## Computed density and volume per atom for elemental crystals

The following table gives calculated values for 7 elemental crystals. The density and volume per atom were computed with AM05, and all runs were performed with JDFTx.

| crystal | structure | density (g/cm³) | volume per atom (Å³) |
|---|---|---|---|
| Ca | fcc | 1.6 | 41.8 |
| Sr | fcc | 2.7 | 54.4 |
| As | R-3m | 5.7 | 21.7 |
| Ga | Pm-3m | 6.2 | 18.6 |
| Cu | fcc | 9.3 | 11.3 |
| Mo | bcc | 10.4 | 15.3 |
| Ag | fcc | 10.7 | 16.7 |

The table shows a tendency for the density to decrease as the volume per atom increases, though not without exceptions. This does not hold for Ag and Cu. The volume per atom is 16.7 Å³ for Ag and 11.3 Å³ for Cu, while the density is 10.7 g/cm³ and 9.3 g/cm³, so the density of Ag is higher. The atoms of Ag occupy more volume than those of Cu. They are, however, heavier on average (108 u against 64 u), and this accounts for the greater density of Ag. Of the crystals in the table, Sr has the largest volume per atom, at 54.4 Å³, and Cu the smallest, at 11.3 Å³.